**Table of change in volume per atom and substitution energy: lithium-doped crystals**

Below are change in volume per atom and substitution energy of 10 lithium-doped crystals, all computed with SevenNet-0 in SevenNet 0.13.0.

| crystal | crystal structure | defect | change in volume (%) | substitution energy (eV) |
|---|---|---|---|---|
| Mg2Ge | antifluorite | Li-doped, cell of 48 atoms | −0.3 | −0.2 |
| GdPd2P2 | I4/mmm | Li-doped, cell of 25 atoms | −0.6 | −0.3 |
| ErYCu2 | Heusler | Li-doped, cell of 32 atoms | 0.8 | 0.7 |
| In2O3 | R-3c | Li-doped, cell of 30 atoms | −0.3 | 2.8 |
| Mg2ZnO3 | C2/c | Li-doped, cell of 36 atoms | −0.9 | −0.8 |
| AlCu | WC type | Li-doped, cell of 36 atoms | 0.6 | −0.2 |
| SnSe | rock salt | Li-doped, cell of 32 atoms | −2.0 | −1.3 |
| InCuSe2 | I-42d | Li-doped, cell of 40 atoms | −1.5 | −0.6 |
| Mg3ZnHg2S6 | P3m1 | Li-doped, cell of 36 atoms | −1.4 | −1.6 |
| IrO2 | P4_2/mnm | Li-doped, cell of 24 atoms | −1.3 | −1.6 |

Of all entries, Li-doped ErYCu2 has the largest change in volume per atom (0.8 %) and Li-doped SnSe the smallest (−2.0 %). A higher substitution energy tends to go with a larger change in volume per atom. Against this tendency, the substitution energy of Li-doped InCuSe2 exceeds that of Li-doped IrO2 (−0.6 eV against −1.6 eV), while its change in volume per atom is smaller: −1.5 % against −1.3 %. For the 3 crystals that contain copper, the mean change in volume per atom comes to 0.0 %. The remaining crystals give −1.0 %. All defects are neutral, with energies referring to atoms exchanged with the pure elements.